# Summary of maximum shift of a host atom, outward shift of the neighbours, defect formation energy and density of states near the Fermi level across point defects in crystals that contain niobium

Entries: 8 point defects in crystals that contain niobium. Columns: maximum shift of a host atom, outward shift of the neighbours, defect formation energy and density of states near the Fermi level, as calculated with PBEsol in VASP.

| crystal | crystal structure | defect | max. shift of a host atom (Å) | mean outward shift of neighbours (Å) | defect formation energy (eV) | DOS within 0.4 eV of the Fermi level (states/eV per atom) |
|---|---|---|---|---|---|---|
| Ta3Nb | Fm-3m | Nb-on-Ta antisite (next to 4 Nb and 4 Ta), cell of 32 atoms | 0.02 | -0.011 | -0.03 | 1.3 |
| Nb2AsC | P6_3/mmc | C vacancy, cell of 31 atoms | 0.04 | 0.023 | 1.87 | 0.4 |
| HfTaNbC3 | P3m1 | Hf-on-Nb antisite, cell of 24 atoms | 0.02 | 0.020 | -0.85 | 0.3 |
| NbAlCo2 | P4/mmm | Co-on-Nb antisite, cell of 32 atoms | 0.19 | -0.093 | 0.05 | 0.8 |
| TaNbC2 | R-3m | C vacancy, cell of 27 atoms | 0.10 | 0.098 | 0.32 | 0.4 |
| NbAlCuRu | Pmmm | Cu vacancy, cell of 31 atoms | 0.08 | -0.058 | 0.93 | 0.6 |
| NbAl2Ru3 | Cmmm | Ru-on-Nb antisite, cell of 24 atoms | 0.07 | 0.003 | 2.28 | 0.6 |
| Ti2TaNbSi4 | Pmmm | Nb-on-Si antisite (site 2 of 2), cell of 32 atoms | 0.15 | 0.010 | 1.21 | 0.6 |

The density of states near the Fermi level is highest for the Nb-on-Ta antisite in Ta3Nb and lowest for the Hf-on-Nb antisite in HfTaNbC3, at 1.3 states/eV per atom and 0.3 states/eV per atom. Where the outward shift of the neighbours is larger, the density of states near the Fermi level is lower in most cases. The comparison between the C vacancy in TaNbC2 and the Hf-on-Nb antisite in HfTaNbC3 breaks the pattern. The outward shift of the neighbours is 0.098 Å for the C vacancy in TaNbC2 and 0.020 Å for the Hf-on-Nb antisite in HfTaNbC3, but the density of states near the Fermi level of the C vacancy in TaNbC2, 0.4 states/eV per atom, is higher than the 0.3 states/eV per atom found for the Hf-on-Nb antisite in HfTaNbC3. The defect energies assume neutral defects and atoms exchanged with the pure elements.